# Calculated shear modulus, formation energy and minimum direct gap for crystals of space group R-3m

r2SCAN calculations with GPAW were performed for 6 crystals of space group R-3m, and the resulting shear modulus, formation energy and minimum direct gap are given in the table.

| crystal | shear modulus (GPa) | formation energy (eV/atom) | minimum direct gap (eV) |
|---|---|---|---|
| LaTlSe2 | 20.51 | -1.661 | 2.567 |
| LaTlS2 | 22.56 | -1.763 | 2.870 |
| ScTlSe2 | 28.27 | -1.462 | 1.394 |
| Pb2SeS | 30.80 | -0.676 | 0.622 |
| Al3GaH12 | 33.23 | 0.032 | 3.724 |
| GaP | 55.49 | -0.359 | 1.573 |

Among the crystals listed, GaP exhibits the highest shear modulus, at 55.49 GPa, while LaTlSe2 exhibits the lowest, at 20.51 GPa. As a general tendency, crystals whose shear modulus is higher also have a higher formation energy. One counterexample is found in LaTlS2, whose shear modulus is higher than that of LaTlSe2 (22.56 GPa against 20.51 GPa) while its formation energy is lower (-1.763 eV/atom against -1.661 eV/atom).